Calculated ionisation energy and maximum atomic spin moment of films that contain oxygen

Below are the ionisation energy and maximum atomic spin moment of 14 films that contain oxygen. They were calculated with r2SCAN. The program was the unnamed code. All structures had already been relaxed with PBEsol. This is a different method from the one used for the values.

| crystal | crystal structure | film | ionisation energy (eV) | max. spin moment of an atom (μB) |
|---|---|---|---|---|
| TiVO4(010) | Pc | 9.1 Å | 5.712 | 1.190 |
| NiWO4(001) | P2/c | 9.8 Å | 6.853 | 1.610 |
| Zn2CuPbO4(110) | – | 8 Å, Pb at the surface | 4.786 | 0.519 |
| Ti3O5(001) | Cmcm | 5.0 Å | 4.875 | 0.000 |
| MgZn2CuO4(110) | – | 8 Å, Mg at the surface | 4.864 | 0.626 |
| HfVO4(100) | P2_1 | 4.8 Å | 5.718 | 0.672 |
| Li10V3Al5Co2O20(100) | – | 10 Å, Co at the surface | 3.916 | 2.381 |
| Li2VAlO4(100) | – | 10 Å, V at the surface | 3.074 | 1.452 |
| SrNiO2(001) | Cmcm | 7.4 Å | 3.227 | 1.365 |
| Sr3Fe2O5(010) | Immm | 3.8 Å | 2.484 | 3.104 |
| TiCrO4(100) | Pmn2_1 | 7.3 Å | 6.079 | 2.154 |
| GdGa2InO6(100) | – | 13 Å, Gd at the surface | 6.243 | 6.810 |
| Zn2CuGeO4(110) | – | 8 Å, Ge at the surface | 5.607 | 0.620 |
| TiNiO3(0001) | R-3 | 9.0 Å | 7.691 | 1.554 |

Knowing the ionisation energy of a crystal here says little about its maximum atomic spin moment. Among these crystals, the maximum atomic spin moment is largest for GdGa2InO6(100) (6.810 μB). It is smallest for Ti3O5(001) (0.000 μB).